Crystals that contain tantalum: maximum zone-centre phonon frequency without LO shift and longitudinal speed of sound

Below are 14 crystals that contain tantalum with their maximum zone-centre phonon frequency without LO shift and longitudinal speed of sound. All values come from SevenNet-l3i5 calculations run in SevenNet.

\begin{tabular}{lrrr}
\hline
crystal & structure & max. phonon at Γ, no LO shift (cm⁻¹) & longitudinal speed of sound (km/s) \\
\hline
Ta3Mo2 & Fmmm & 224.3 & 4.2 \\
TaNbAsP & Imm2 & 335.7 & 5.8 \\
TiTaAl5Co & P4/mmm & 352.2 & 5.3 \\
Li2TaNbS6 & R-3 & 429.2 & 4.8 \\
TaMoN & P3m1 & 506.1 & 5.4 \\
Ta4CN3 & Pm-3m & 540.6 & 5.5 \\
Ti3Ta3Al2C4 & P3m1 & 645.5 & 6.0 \\
ScTaPb2O6 & Amm2 & 709.2 & 4.3 \\
ZrTaNb2N4 & P3m1 & 717.8 & 7.3 \\
Sr2LaTaO6 & R-3 & 735.2 & 5.3 \\
Sc2TaNbO8 & C2 & 784.5 & 5.9 \\
TaAg2SbO6 & R-3 & 832.0 & 5.8 \\
TaNbAg2O6 & R-3 & 867.1 & 5.7 \\
LuTaO4 & Cmc2\_1 & 921.2 & 4.6 \\
\hline
\end{tabular}

The highest maximum zone-centre phonon frequency without LO shift in the table belongs to LuTaO4 (921.2 cm⁻¹), the lowest to Ta3Mo2 (224.3 cm⁻¹). No clear trend connects the maximum zone-centre phonon frequency without LO shift with the longitudinal speed of sound here.